Below are the calculated maximum gap near the Fermi level and defect formation energy of 7 fluorine interstitials in crystals that contain oxygen. All values come from PBEsol calculations in Quantum ESPRESSO 7.5.

| crystal | crystal structure | defect | max. gap near the Fermi level (eV) | defect formation energy (eV) |
|---|---|---|---|---|
| Cu2O | Pn-3m | F interstitial, cell of 25 atoms | 0.31 | -1.7 |
| SiGeO4 | P2_1 | F interstitial, cell of 25 atoms | 3.20 | 0.3 |
| MgZnO2 | P4/mmm | F interstitial, cell of 33 atoms | 1.14 | 2.0 |
| Li2HfMoO6 | R3 | F interstitial, cell of 41 atoms | 0.92 | -0.3 |
| MgZnSi2O6 | R3 | F interstitial, cell of 41 atoms | 2.10 | 2.1 |
| ZnWO4 | P2/c | F interstitial, cell of 25 atoms | 1.58 | 1.3 |
| SiO2 | P4_2/mnm | F interstitial, cell of 25 atoms | 3.76 | 5.3 |

In general, the defect formation energy is higher where the maximum gap near the Fermi level is larger. The F interstitial in SiGeO4 does not follow this tendency: its maximum gap near the Fermi level is larger than that of the F interstitial in MgZnO2 (3.20 eV compared with 1.14 eV), yet its defect formation energy is lower (0.3 eV compared with 2.0 eV). The 3 crystals that contain silicon have a mean maximum gap near the Fermi level of 3.02 eV. For the others, the mean is 0.99 eV. The maximum gap near the Fermi level ranges from 0.31 eV for the F interstitial in Cu2O to 3.76 eV for the F interstitial in SiO2. Energies of the neutral defects are referenced to the pure elements, with which atoms are exchanged.